Table of density of states near the Fermi level and work function for films that contain tantalum

The table lists 13 films that contain tantalum together with their density of states near the Fermi level and work function. All values were calculated with PBE in SIESTA 5.4.2. Before these calculations, all structures had been relaxed with PBEsol.

```
crystal	crystal structure	film	DOS within 0.2 eV of the Fermi level (states/eV per atom)	work function (eV)
TaN(10-10)	P-62m	10.5 Å	0.415	3.35
Ta2NbRu3(110)	P4/mmm	6.4 Å	0.745	4.18
TaNbN2(100)	Imm2	4.4 Å	0.881	3.56
TaWMo(110)	I4mm	9.0 Å	0.745	4.21
Ta2V3CN4(110)	I4/mmm	6.3 Å	0.647	3.07
HfTa(11-20)	R-3m	7.6 Å	1.520	2.97
TaNbAsP(100)	Imm2	8.4 Å	0.617	4.51
TaW2(001)	Fmmm	6.8 Å	0.880	4.54
TiTaAl4(010)	Amm2	5.9 Å	0.612	4.01
Ta2Mo2CN(100)	I-4m2	8.7 Å	0.720	3.61
Ta2AsP(010)	Imm2	5.1 Å	0.892	4.24
TaNb3N4(11-20)	P-6m2	4.4 Å	0.723	3.68
Ta2W3(010)	Fmmm	6.8 Å	0.949	4.53
```

Look at the column for the density of states near the Fermi level. Its largest entry, 1.520 states/eV per atom, is that of HfTa(11-20). Its smallest entry, 0.415 states/eV per atom, is that of TaN(10-10). Sorting by the work function does not put the density of states near the Fermi level in any clear order. The two quantities appear unrelated here.